## Computed formation energy, volume per atom and density of crystals that contain arsenic

The following 12 crystals that contain arsenic were calculated with PBE in GPAW 26.7.0. The table gives their formation energy, volume per atom and density. Unlike the other columns, the mean atomic mass follows from the formula alone.

```
crystal,structure,formation energy (eV/atom),volume per atom (Å³),mean atomic mass (u),density (g/cm³)
AlFeAs2O6,R3m,-1.5216,12.717,32.9,4.29
AlAsO4,P3_121,-1.9090,14.577,27.7,3.15
Ta2AsP,Cm,-0.7478,16.769,116.9,11.58
Al4AsP3,Pm-3m,-0.2995,16.939,34.5,3.38
Li4ZnCd3As4,P-43m,-0.4885,20.237,60.8,4.99
Al3AsP2,Pmn2_1,-0.5807,21.769,36.3,2.77
HgPtAs2,R3m,0.1102,25.417,136.4,8.91
Ga3SbAs2,Imm2,-0.2727,25.892,80.1,5.14
Al3Ga3Sb4As2,Pm,-0.2221,27.926,77.2,4.59
NaCaAlAs2,Pmmm,-0.1297,29.256,48.0,2.72
In4SbAsP2,P-4m2,-0.1917,29.354,89.7,5.08
In3Sb2As,Imm2,-0.1597,33.742,110.5,5.44
```

In3Sb2As shows the largest volume per atom in the table (33.742 Å³). The smallest volume per atom belongs to AlFeAs2O6 (12.717 Å³). The volume per atom mostly increases along with the formation energy, with some exceptions. Compare HgPtAs2 and In4SbAsP2: the formation energy is 0.1102 eV/atom for HgPtAs2 and −0.1917 eV/atom for In4SbAsP2, so HgPtAs2 has the higher formation energy. Its volume per atom is nevertheless smaller, at 25.417 Å³ against 29.354 Å³. The comparison of Al4AsP3 with Al3AsP2 gives another exception. Although Al4AsP3 has a higher formation energy (−0.2995 eV/atom versus −0.5807 eV/atom), its volume per atom is smaller: 16.939 Å³ against 21.769 Å³ for Al3AsP2. Splitting the table, the 4 crystals that contain antimony give a mean volume per atom of 29.228 Å³ and the others a mean of 19.710 Å³.